The table that follows gives calculated values of maximum atomic spin moment and maximum gap near the Fermi level for 12 point defects in crystals that contain nitrogen. All calculations were run in SIESTA with PW91. The structures used here are those obtained from a preceding relaxation with PBEsol.

```
crystal	crystal structure	defect	max. spin moment of an atom (μB)	max. gap near the Fermi level (eV)
Ge3N4	I-43d	F interstitial, cell of 29 atoms	0.108	1.670
BN	wurtzite	Hg-doped, cell of 36 atoms	0.159	4.407
Si3N4	P6_3/m	N vacancy (site 2 of 2), cell of 27 atoms	0.203	2.208
AlGa2N3	Cm	Al interstitial, cell of 37 atoms	0.320	1.251
AlN	wurtzite	C-doped, cell of 36 atoms	0.431	3.495
Si2GeN4	Cc	C-doped, cell of 28 atoms	0.504	1.676
Al3BN4	P-42m	Al vacancy (site 1 of 2), +2.4% biaxial strain in the (001) plane, cell of 31 atoms	0.533	2.323
BaSrBrN	R3m	C-doped, cell of 28 atoms	0.588	0.717
ScInN2	P3m1	In vacancy, −2% biaxial strain in the (0001) plane, cell of 35 atoms	0.614	1.078
Si3Ge3N8	R3	C-doped, cell of 28 atoms	0.627	1.368
Ge2SiN4	Cc	Ge vacancy (site 1 of 2), cell of 27 atoms	0.646	1.927
SiGe3N4O2	P1	Ge vacancy (site 3 of 3), cell of 29 atoms	0.948	2.333
```

Ordering the crystals by maximum atomic spin moment does not bring any clear order into their values of maximum gap near the Fermi level. The largest maximum gap near the Fermi level in the table, 4.407 eV, belongs to Hg-doped BN, whereas C-doped BaSrBrN has the smallest, 0.717 eV.